Table of minimum direct gap, density and volume per atom for crystals that contain fluorine

Using PBE+D3(BJ) as implemented in SIESTA, the minimum direct gap, density and volume per atom of 11 crystals that contain fluorine were calculated. The results are shown below. Unlike the other columns, the mean atomic mass comes from the formula alone and not from the calculations.

| crystal | structure | minimum direct gap (eV) | density (g/cm³) | volume per atom (Å³) | mean atomic mass (u) |
|---|---|---|---|---|---|
| CaPbF4 | R-3m | 4.9 | 5.655 | 15.821 | 53.88 |
| KCaCO3F | P-6m2 | 4.6 | 2.612 | 14.364 | 22.60 |
| SrF2 | fluorite | 7.0 | 4.283 | 16.234 | 41.87 |
| SrCaF4 | R-3m | 7.1 | 3.736 | 15.089 | 33.95 |
| BaAuTeF | P4/nmm | 0.9 | 8.364 | 23.867 | 120.22 |
| HgF2 | fluorite | 1.3 | 9.061 | 14.574 | 79.53 |
| Cs2InAgF6 | Fm-3m | 2.0 | 5.232 | 19.120 | 60.25 |
| LaAgF4 | P-6m2 | 2.7 | 6.792 | 13.151 | 53.80 |
| AlCuF4 | Cmmm | 0.6 | 3.824 | 12.053 | 27.75 |
| KZnF3 | cubic perovskite | 5.5 | 3.890 | 13.787 | 32.29 |
| Ca2BeF6 | Immm | 6.2 | 3.126 | 11.990 | 22.57 |

BaAuTeF shows the largest volume per atom in the table (23.867 Å³), while the smallest belongs to Ca2BeF6 (11.990 Å³). Crystals with a higher mean atomic mass mostly also have a larger volume per atom. Not every pair follows the pattern. For HgF2 and SrF2, the mean atomic masses are 79.53 u and 41.87 u, so HgF2 has the higher mean atomic mass, yet the volumes per atom are 14.574 Å³ and 16.234 Å³, and the volume per atom of HgF2 is the smaller one.

The calculations say nothing about whether all of these crystals can be made. A number of them are known only in theory.